What follows is a table of 8 silicon-doped crystals. For each, the maximum gap near the Fermi level and change in volume per atom come from calculations with PBEsol, carried out in the unnamed code.

| crystal | crystal structure | defect | max. gap near the Fermi level (eV) | change in volume (%) |
|---|---|---|---|---|
| Al2GaB2N5 | R3m | Si-doped, cell of 40 atoms | 2.664 | −1.083 |
| Ga2AsP | Pm | Si-doped, cell of 24 atoms | 0.753 | −0.314 |
| AlGa2N3 | Imm2 | Si-doped, cell of 30 atoms | 2.545 | −0.701 |
| Zn3Al2SnO8 | Cm | Si-doped, cell of 28 atoms | 1.389 | 0.478 |
| Al6Ge5 | R-3c | Si-doped, cell of 66 atoms | 0.362 | −0.169 |
| MgTe | wurtzite | Si-doped, cell of 36 atoms | 1.410 | −0.622 |
| MgSnO3 | R-3 | Si-doped, cell of 40 atoms | 2.802 | −2.562 |
| CdAs2 | I4_122 | Si-doped, cell of 24 atoms | 0.290 | −0.391 |

Crystals with a larger change in volume per atom tend to have a smaller maximum gap near the Fermi level. One exception is Si-doped Zn3Al2SnO8. Its change in volume per atom of 0.478 % is larger than the −0.391 % of Si-doped CdAs2, but its maximum gap near the Fermi level, at 1.389 eV, is larger than that of Si-doped CdAs2, at 0.290 eV.